## A table of minimum optical phonon frequency, Young's modulus, formation energy and elastic constant C13 for crystals of space group I4/mmm

For 10 crystals of space group I4/mmm, the minimum optical phonon frequency, Young's modulus, formation energy and elastic constant C13 were calculated with PET-OMat-S in UPET, and the results are collected below.

```
crystal   min. optical phonon at Γ (cm⁻¹)  Young's modulus (GPa)  formation energy (eV/atom)  C13 (GPa)
Ti4CN3                              206.1                    432                     −1.5796      133.7
Zr7HfN8                             120.3                    330                     −1.8155      115.2
LaGdB8C4                           −111.9                    216                      0.0018       79.9
Al2CoNi                             168.8                    178                     −0.6075      149.2
NiIr2Si6                             91.2                    102                     −0.4569      158.1
TaAl2Co                             133.2                     99                     −0.0929      114.2
LuGa2Ni2                             87.4                     75                     −0.5096      104.0
CuAg3                                97.2                     52                      0.0744       87.1
CaMnSb2                             −41.3                     48                     −0.3817       19.1
Ba2HfTe4                            −28.8                     40                     −1.2830       21.8
```

Crystals with a higher minimum optical phonon frequency tend to have a higher elastic constant C13 as well. TaAl2Co and NiIr2Si6 provide a counterexample. The minimum optical phonon frequency of TaAl2Co is higher (133.2 cm⁻¹ against 91.2 cm⁻¹), but the elastic constant C13 of TaAl2Co is lower (114.2 GPa against 158.1 GPa).

When reading the phonon frequencies below, treat each negative number as an imaginary frequency. Its presence means that the structure is not stable in this form.